Calculated with r2SCAN in VASP, the defect formation energy and density of states near the Fermi level of 10 arsenic vacancies are collected in the table below.

```
crystal     crystal structure                                                defect  defect formation energy (eV)  DOS within 0.4 eV of the Fermi level (states/eV per atom)
In8As5N3                I-4m2            As vacancy (site 1 of 2), cell of 31 atoms                         1.494                                                       0.15
SbAs                      R3m                          As vacancy, cell of 31 atoms                         1.500                                                       0.26
BaHfAs2                  R-3m                          As vacancy, cell of 27 atoms                         3.214                                                       0.32
Y8SbAs3Te4               R-3m                          As vacancy, cell of 31 atoms                         4.667                                                       0.42
BaPd2As2               I4/mmm                          As vacancy, cell of 24 atoms                         0.849                                                       0.45
Ga3BAs4                  P3m1            As vacancy (site 3 of 4), cell of 31 atoms                         3.142                                                       0.09
Sb2AsS2                  C2/m                          As vacancy, cell of 29 atoms                         1.627                                                       0.13
ScPd7As2               I4/mmm                          As vacancy, cell of 29 atoms                         1.745                                                       0.34
GaInAsN                  P3m1                          As vacancy, cell of 35 atoms                         2.326                                                       0.09
ThSc3As4                Pm-3m  As vacancy (next to 4 Sc and 2 Th), cell of 31 atoms                         3.725                                                       0.35
```

Density of states near the Fermi level shows no clear dependence on defect formation energy here. Defect formation energy ranges from 0.849 eV for the As vacancy in BaPd2As2 to 4.667 eV for the As vacancy in Y8SbAs3Te4. All defects are taken as neutral, with energies referred to atoms exchanged with the pure elements.